Computed mean nearest-neighbour distance, band gap and ionisation energy: films with (10-10) faces that contain sulfur

Below are mean nearest-neighbour distance, band gap and ionisation energy of 11 films with (10-10) faces that contain sulfur. All values were calculated with PBEsol in Quantum ESPRESSO.

<table>
<tr><th>crystal</th><th>crystal structure</th><th>film</th><th>mean nearest-neighbour distance (Å)</th><th>band gap (eV)</th><th>ionisation energy (eV)</th></tr>
<tr><td>Zr2HfS6(10-10)</td><td>P-3m1</td><td>8.1 Å</td><td>2.44</td><td>0.8</td><td>6.3</td></tr>
<tr><td>ZnS(10-10)</td><td>wurtzite</td><td>9.8 Å</td><td>2.26</td><td>2.3</td><td>6.0</td></tr>
<tr><td>Cd3Se2S(10-10)</td><td>–</td><td>11 Å, S at the surface</td><td>2.53</td><td>1.2</td><td>5.8</td></tr>
<tr><td>CdS(10-10)</td><td>wurtzite</td><td>3.6 Å</td><td>2.44</td><td>1.9</td><td>5.7</td></tr>
<tr><td>Zn2SeS(10-10)</td><td>P6_3mc</td><td>10.1 Å</td><td>2.30</td><td>1.6</td><td>5.5</td></tr>
<tr><td>Cd3Te2S(10-10)</td><td>–</td><td>12 Å, S at the surface</td><td>2.64</td><td>1.0</td><td>5.5</td></tr>
<tr><td>HgS(10-10)</td><td>wurtzite</td><td>7.2 Å</td><td>2.46</td><td>0.6</td><td>5.5</td></tr>
<tr><td>Sn3Se2S(10-10)</td><td>P-3m1</td><td>10.8 Å</td><td>2.76</td><td>0.2</td><td>4.5</td></tr>
<tr><td>Pb4SeS3(10-10)</td><td>R-3m</td><td>3.6 Å</td><td>2.66</td><td>0.8</td><td>4.5</td></tr>
<tr><td>CdPbS2(10-10)</td><td>R-3m</td><td>3.5 Å</td><td>2.51</td><td>0.6</td><td>4.4</td></tr>
<tr><td>NaS(10-10)</td><td>P-62m</td><td>4.4 Å</td><td>2.42</td><td>1.0</td><td>3.4</td></tr>
</table>

The largest band gap belongs to ZnS(10-10) (2.3 eV), the smallest to Sn3Se2S(10-10) (0.2 eV). A smaller mean nearest-neighbour distance is mostly found in crystals whose band gap is larger. Cd3Se2S(10-10) does not fit this trend. Its band gap is larger than that of Zr2HfS6(10-10) (1.2 eV against 0.8 eV), yet its mean nearest-neighbour distance is larger (2.53 Å against 2.44 Å).